The table lists the mean nearest-neighbour distance, band gap and density of 9 crystals that contain sulfur, calculated with PBEsol in GPAW.

```
crystal	structure	mean nearest-neighbour distance (Å)	band gap (eV)	density (g/cm³)
Ge3SnSe3S	Pmm2	2.671	0.000	5.63
NaIn2AgS4	C2/m	2.650	0.845	5.04
Ga2HgS4	Ama2	2.323	0.578	4.91
TaAlS4	Cmmm	2.367	0.000	4.79
B2TeS2	I4_1md	1.989	1.744	4.33
Mg2SeS	I-42d	2.481	2.833	2.73
Rb2KNaS6	Cm	2.516	1.237	2.70
Na4SeS5	Cm	2.469	0.956	2.63
NaLiS	half-Heusler	2.666	3.040	1.76
```

The density mostly runs against the band gap. A crystal whose band gap is larger usually has a lower density. Compare NaIn2AgS4 and TaAlS4: the band gap of NaIn2AgS4 is larger (0.845 eV against 0.000 eV), while its density of 5.04 g/cm³ is higher than the 4.79 g/cm³ of TaAlS4. B2TeS2 and Na4SeS5 form a further exception. B2TeS2's band gap is larger, at 1.744 eV against 0.956 eV, and still its density is higher: 4.33 g/cm³ against 2.63 g/cm³ for Na4SeS5.